## Crystals that contain germanium and their computed formation energy and band gap

The table below lists 21 crystals that contain germanium together with their formation energy and band gap, all of which were calculated with rVV10 in VASP 6.6.1. A calculation of this sort does not establish that a crystal can be made, and some of the crystals considered here exist only on paper.

```
crystal	formation energy (eV/atom)	band gap (eV)
GeSe (NiAs type)	-0.194	0.00
Ge2SnPbSe3S (Cm)	-0.403	0.73
Ga3GeBiTe7 (P3m1)	-0.138	0.00
Al2Ge2Te5 (P-3m1)	-0.209	0.00
Sc4GeTe7 (P-3m1)	-0.954	0.52
Ge4Sn2Pb2SeS7 (Cm)	-0.500	0.96
Ge2Sn3 (R-3m)	0.192	0.00
In3Ge2 (R-3m)	0.165	0.00
GaInGe2Te5 (P3m1)	-0.141	0.00
GeTe (NiAs type)	-0.049	0.00
GeSnS2 (Pmc2_1)	-0.512	1.02
Ga2Ge2Te5 (P-3m1)	-0.121	0.00
In3GeSbS7 (P3m1)	-0.535	0.24
Sc2GeTe4 (R3m)	-0.828	0.00
GeSnSb4Se8 (C2/m)	-0.291	0.00
GeSnO2 (Cmc2_1)	-1.283	1.48
GeSnSb4S8 (R-3m)	-0.393	0.39
Zr2SiGeO8 (I-4m2)	-3.017	4.42
GaGe2BiTe5 (P3m1)	-0.135	0.00
VGe2BiS5 (P3m1)	-0.506	0.00
GeTe (Ibam)	0.060	0.00
```

If we order the crystals by band gap, we see that those with a larger band gap mostly have a lower formation energy, though not in every case. Compare GeSnSb4S8 with Sc2GeTe4: GeSnSb4S8 has the larger band gap, 0.39 eV against 0.00 eV, while its formation energy of −0.393 eV/atom is higher than the −0.828 eV/atom of Sc2GeTe4.

Another case runs against the tendency too. The band gap of Ge2SnPbSe3S is larger than that of In3GeSbS7, 0.73 eV as against 0.24 eV, but Ge2SnPbSe3S shows a higher formation energy, −0.403 eV/atom as opposed to −0.535 eV/atom. Of all the crystals in the table, Ge2Sn3 has the highest formation energy, at 0.192 eV/atom, whereas Zr2SiGeO8 has the lowest formation energy, at −3.017 eV/atom.